Crystals of space group P-6m2: minimum optical phonon frequency and basal-plane product of resistivity and mean free path

This table holds calculated minimum optical phonon frequency and basal-plane product of resistivity and mean free path for 10 crystals of space group P-6m2. The method was PBEsol, run in the unnamed plane-wave code.

| crystal | min. optical phonon at Γ (cm⁻¹) | basal-plane product of resistivity and mean free path (×10⁻¹⁶ Ω m²) |
|---|---|---|
| PtRu3 | 86 | 5.0 |
| VRuN2 | -166 | 7.6 |
| Al3Ag | 85 | 7.8 |
| InCu2Ag | 87 | 8.5 |
| InCuPd2 | 86 | 10.5 |
| Ta2MoN3 | 121 | 10.8 |
| NbW2CN2 | 142 | 12.1 |
| Mo2SbAs | 156 | 13.2 |
| Mo2SiC | 191 | 17.6 |
| W2P3 | 112 | 20.1 |

Compare the minimum optical phonon frequency with the basal-plane product of resistivity and mean free path. In most cases the crystal whose minimum optical phonon frequency is higher also has the larger basal-plane product of resistivity and mean free path. Compare NbW2CN2 and W2P3. NbW2CN2 has the higher minimum optical phonon frequency, 142 cm⁻¹ against 112 cm⁻¹. But its basal-plane product of resistivity and mean free path, 12.1 ×10⁻¹⁶ Ω m², is smaller than the 20.1 ×10⁻¹⁶ Ω m² of W2P3. The minimum optical phonon frequency ranges from -166 cm⁻¹ for VRuN2 to 191 cm⁻¹ for Mo2SiC. Split the table in two. The 3 crystals that contain molybdenum have a mean minimum optical phonon frequency of 156 cm⁻¹. The others have a mean of 62 cm⁻¹.

Look for negative frequencies first. Each one is an imaginary frequency, and even one is enough to show that the structure is unstable in this form.